Values of defect formation energy and density of states near the Fermi level are given for 15 point defects in crystals that contain niobium. All were obtained from r2SCAN calculations performed with GPAW 26.7.0.

\begin{tabular}{lrrrr}
\hline
crystal & crystal structure & defect & defect formation energy (eV) & DOS within 0.4 eV of the Fermi level (states/eV per atom) \\
\hline
NbPbO3 & cubic perovskite & Pb vacancy, cell of 39 atoms & -2.0 & 0.32 \\
NbVC & P3m1 & B interstitial, cell of 28 atoms & -0.7 & 0.46 \\
TiNbC2 & R-3m & Ti-on-Nb antisite, cell of 28 atoms & -0.7 & 0.29 \\
Zr3Hf2NbN6 & P2/m & O interstitial, cell of 25 atoms & -0.6 & 0.27 \\
Hf2Nb2PC2N & I4/mmm & P vacancy, cell of 31 atoms & -0.4 & 0.37 \\
Nb2VCN2 & I4/mmm & Nb-on-V antisite, cell of 30 atoms & -0.1 & 0.47 \\
Ti2TaNbSi4 & Pmmm & Nb-on-Si antisite (site 2 of 2), cell of 32 atoms & 1.0 & 0.53 \\
NbSi2 & P6\_222 & Nb-on-Si antisite, cell of 27 atoms & 1.2 & 0.33 \\
Ti2NbCN2 & P3m1 & C vacancy, cell of 23 atoms & 1.3 & 0.42 \\
NbVC2 & R-3m & O interstitial, cell of 29 atoms & 2.0 & 0.40 \\
Ta2NbVC4 & Pmm2 & V vacancy, cell of 31 atoms & 3.8 & 0.35 \\
NbWC2 & P-6m2 & Nb vacancy, cell of 31 atoms & 3.9 & 0.21 \\
Nb3Bi & Pm-3n & Bi vacancy, cell of 31 atoms & 4.5 & 0.87 \\
Nb2PdSe3S3 & – & Nb vacancy (next to 4 S and 3 Se), sheet, cell of 26 atoms & 6.0 & 0.19 \\
Ti3NbO8 & Cmmm & Ti vacancy (site 2 of 2), cell of 23 atoms & 10.0 & 0.49 \\
\hline
\end{tabular}

The highest and lowest values of the defect formation energy are those of the Ti vacancy in Ti3NbO8 (10.0 eV) and the Pb vacancy in NbPbO3 (-2.0 eV). No clear relation between the density of states near the Fermi level and the defect formation energy is apparent in the table.